### A table of densities of states near the Fermi level for crystals that contain germanium

Using Quantum ESPRESSO with optB88-vdW, we obtained the densities of states near the Fermi level of 10 crystals that contain germanium, listed below. The geometries used here come from earlier relaxations with r2SCAN. The mean atomic mass is set by the formula, not by the calculations.

| crystal | structure | DOS within 0.2 eV of the Fermi level (states/eV per atom) | mean atomic mass (u) |
|---|---|---|---|
| Ti2V2Si3Ge | Pm | 0.710 | 44.31 |
| TiNiGe2 | Pmn2_1 | 0.464 | 62.95 |
| Ge7C | P-43m | 0.096 | 65.05 |
| Ge7Sn | P-43m | 0.051 | 78.39 |
| MgGeSb2 | R-3m | 0.582 | 85.11 |
| LaRhGe3 | I4mm | 0.333 | 91.94 |
| GeSn | zinc blende | 0.046 | 95.67 |
| TaGe | zinc blende | 0.829 | 126.79 |
| GePb | zinc blende | 0.177 | 139.91 |
| Hf2Ge | I4/mcm | 0.415 | 143.20 |

At the two ends of the density of states near the Fermi level range sit TaGe, with 0.829 states/eV per atom, and GeSn, with 0.046 states/eV per atom. The density of states near the Fermi level does not follow the mean atomic mass in any obvious way here.